## A comparison of crystals that contain iron by maximum atomic spin moment and mean nearest-neighbour distance

For this report I calculated the maximum atomic spin moment and mean nearest-neighbour distance of 17 crystals that contain iron with LDA, using Quantum ESPRESSO, and the results are collected in the table. Unlike the other columns, the mean atomic mass comes from the formula and not from the calculations.

```
crystal,structure,max. spin moment of an atom (μB),mean atomic mass (u),mean nearest-neighbour distance (Å)
FeHO2,Cmcm,0.854,22,1.5420
Na3FeO4,Pmn2_1,1.920,24,1.9169
LiNbFeO4,Imma,3.333,31,1.9763
Fe3RhN,Pm-3m,1.841,57,2.0103
FeCoPb2O6,Fm-3m,2.365,63,2.0331
Fe4CoNiPt2,R3m,2.811,91,2.3732
MnFe,CsCl type,1.649,55,2.3742
Fe2Co,Cmmm,2.588,57,2.3961
Fe2Co2Pt,I4mm,2.644,85,2.4178
FeNi4,Immm,2.506,58,2.4234
VFe,CsCl type,0.729,53,2.4313
GaFe,CsCl type,0.629,63,2.4431
Fe4Co3Pd,Im-3m,2.688,63,2.4458
Fe3Ni3Pt2,P4mm,2.732,92,2.5086
La2ScFeSe6,P4/mmm,2.015,85,2.5640
FePd,CsCl type,2.959,81,2.5683
BaFe2Te3,Cmcm,2.151,105,2.6431
```

As far as I can see, the mean nearest-neighbour distance tends to be larger where the mean atomic mass is higher, with some exceptions. For FeCoPb2O6 and VFe, the relation is reversed. The mean atomic mass of FeCoPb2O6 is higher (63 u against 53 u), but its mean nearest-neighbour distance is smaller (2.0331 Å against 2.4313 Å). I found the largest mean nearest-neighbour distance for BaFe2Te3, at 2.6431 Å, while the smallest belongs to FeHO2, at 1.5420 Å.